MACE 0.3.16 was used with MACE-MPA-0 to calculate density and mean nearest-neighbour distance. The calculations cover 11 crystals that contain tin. The table below gives the results. Unlike the other values, the mean atomic mass requires no calculation. The formula determines it. Some of the crystals listed exist only on paper. These calculations cannot show whether all of them can be made.

```
crystal,density (g/cm³),mean nearest-neighbour distance (Å),mean atomic mass (u)
Si4GeSn3 (P2),4.337,2.493,68
ZrTiSiSnO8 (P-1),5.182,1.894,34
Ni5Cu4Pd3Sn4 (Pmmm),9.731,2.689,84
SiSnPbO6 (P2),4.159,1.794,50
VMn2Sn (Ama2),7.754,2.536,70
ZnSnS2 (P4/mmm),4.932,2.747,62
Si4Ge3Sn5 (P3m1),4.719,2.530,77
Sr3Ti2SnO9 (Cmmm),5.394,2.121,41
ZnGeSnO4 (Pmma),5.637,2.067,46
GeSn2Se3 (P-3m1),5.853,2.934,91
Si7Sn9 (Cmm2),4.662,2.577,79
```

The mean nearest-neighbour distance is largest for GeSn2Se3 (2.934 Å) and smallest for SiSnPbO6 (1.794 Å). Sorting by mean atomic mass gives a rough picture of the mean nearest-neighbour distance. Crystals with a higher mean atomic mass mostly also have a larger mean nearest-neighbour distance. Si4Ge3Sn5 and ZnSnS2 are an example of an exception. Although the mean atomic mass of Si4Ge3Sn5 is higher, at 77 u against 62 u, its mean nearest-neighbour distance is smaller, at 2.530 Å against 2.747 Å.